## A computational survey of work function and density of states near the Fermi level in films that contain cadmium

Using PBEsol within VASP 6.6.1, we calculated the work function and density of states near the Fermi level of 10 films that contain cadmium. The results are collected in the table. The crystal structures entering these calculations had been optimized with PBE.

```json
[
  {"crystal": "Na2CdPb(110)", "crystal structure": "F-43m", "film": "5.3 Å", "work function (eV)": 2.843, "DOS within 0.2 eV of the Fermi level (states/eV per atom)": 0.22},
  {"crystal": "SrCdFeO4(001)", "crystal structure": "–", "film": "12 Å, Cd at the surface", "work function (eV)": 4.631, "DOS within 0.2 eV of the Fermi level (states/eV per atom)": 0.28},
  {"crystal": "Cd2Ag15Pd3(100)", "crystal structure": "–", "film": "10 Å, Cd at the surface", "work function (eV)": 4.276, "DOS within 0.2 eV of the Fermi level (states/eV per atom)": 0.35},
  {"crystal": "CdCu2Sn(11-20)", "crystal structure": "P-6m2", "film": "8.4 Å", "work function (eV)": 4.370, "DOS within 0.2 eV of the Fermi level (states/eV per atom)": 0.49},
  {"crystal": "Zr2Cd3Ir3(111)", "crystal structure": "–", "film": "9 Å, Cd at the surface", "work function (eV)": 4.265, "DOS within 0.2 eV of the Fermi level (states/eV per atom)": 0.53},
  {"crystal": "Cd2Ni3Sn2(110)", "crystal structure": "C2/m", "film": "8.0 Å", "work function (eV)": 4.147, "DOS within 0.2 eV of the Fermi level (states/eV per atom)": 0.67},
  {"crystal": "CdRh2Pb3(110)", "crystal structure": "Fmm2", "film": "10.0 Å", "work function (eV)": 4.122, "DOS within 0.2 eV of the Fermi level (states/eV per atom)": 0.71},
  {"crystal": "CdNiSe2(11-20)", "crystal structure": "R3m", "film": "8.2 Å", "work function (eV)": 5.102, "DOS within 0.2 eV of the Fermi level (states/eV per atom)": 0.78},
  {"crystal": "Sc2Hf3Cd3(0001)", "crystal structure": "–", "film": "10 Å, Cd at the surface", "work function (eV)": 4.027, "DOS within 0.2 eV of the Fermi level (states/eV per atom)": 0.97},
  {"crystal": "CdCo2Si(110)", "crystal structure": "P4/mmm", "film": "5.9 Å", "work function (eV)": 4.547, "DOS within 0.2 eV of the Fermi level (states/eV per atom)": 1.23}
]
```

The work function ranges from 2.843 eV for Na2CdPb(110) to 5.102 eV for CdNiSe2(11-20). For the crystals listed, the density of states near the Fermi level shows no evident dependence on the work function. The comparison of SrCdFeO4(001) with CdCo2Si(110) is instructive: the work function is practically equal (4.631 eV versus 4.547 eV), while the density of states near the Fermi level differs clearly (0.28 states/eV per atom versus 1.23 states/eV per atom).